# Data set of crystals that contain boron with density, formation energy and mean nearest-neighbour distance

Each row holds one of 12 crystals that contain boron, together with its density, formation energy and mean nearest-neighbour distance. The values come from MACE-MPA-0+D3(BJ) calculations run in MACE 0.3.16.

```
crystal	structure	density (g/cm³)	formation energy (eV/atom)	mean nearest-neighbour distance (Å)
LaSc3B4O12	R32	3.771	-3.26	1.538
BaScAlB2O7	R3	2.909	-3.06	1.584
Sr2MgB2O6	C2/m	4.172	-3.04	1.668
LiBH8O7	P-1	1.711	-1.44	1.141
Al2GaBN4	Pm	4.180	-1.05	1.735
GaCu2BS4	I-4	4.359	-0.55	2.064
AlB3AsN3	Pmm2	3.069	-0.45	1.546
AlGa2BN4	Pmm2	4.136	-0.38	1.685
B4P3N	P-43m	3.063	-0.30	1.817
Al2GaB2As5	Imm2	4.612	-0.10	2.277
Al3InB2As4P2	C2	4.067	-0.09	2.270
BAs	zinc blende	5.240	-0.05	2.066
```

Across the table, a larger mean nearest-neighbour distance is mostly found in crystals whose formation energy is higher. For LiBH8O7 and BaScAlB2O7 the tendency is reversed: formation energy -1.44 eV/atom against -3.06 eV/atom, mean nearest-neighbour distance 1.141 Å against 1.584 Å, so LiBH8O7 has the higher formation energy but the smaller mean nearest-neighbour distance.

Likewise, AlB3AsN3 has a higher formation energy than Sr2MgB2O6 (-0.45 eV/atom and -3.04 eV/atom, respectively), while its mean nearest-neighbour distance is smaller than that of Sr2MgB2O6 (1.546 Å against 1.668 Å). The largest mean nearest-neighbour distance in the table belongs to Al2GaB2As5, at 2.277 Å, and the smallest to LiBH8O7, at 1.141 Å.